Below are volume per atom and shear modulus for 9 crystals of space group Pm, as obtained from calculations with PET-MAD-S 1.6+D3(BJ) in UPET 0.3.1.

```
crystal        volume per atom (Å³)  shear modulus (GPa)
Al3GaInAs5                   23.558                36.43
InSb3Te4Se2                  30.432                17.03
Y4AlGa3N8                    14.697                33.11
Cd3HgSe2S2                   26.826                14.42
Zr3SnSe6S2                   25.097                21.10
Mg3CdSe2S2                   24.679                17.61
Y2AlGa3In2N8                 13.780                54.94
Bi4Sb4TeSe6S5                27.260                18.96
In8Te2Se3S3                  29.765                14.39
```

The largest volume per atom in the table belongs to InSb3Te4Se2 (30.432 Å³), the smallest to Y2AlGa3In2N8 (13.780 Å³). The data show a tendency for shear modulus to decrease as volume per atom increases: entries with a larger volume per atom mostly have a lower shear modulus. Al3GaInAs5 and Y4AlGa3N8 do not follow this tendency. Al3GaInAs5 has the larger volume per atom (23.558 Å³ against 14.697 Å³), but its shear modulus is higher (36.43 GPa against 33.11 GPa). Separating the 6 crystals that contain selenium from the others gives mean volumes per atom of 27.343 Å³ and 17.345 Å³, respectively. The results do not address whether each crystal can be made. Not all of them have been made, and some exist only on paper.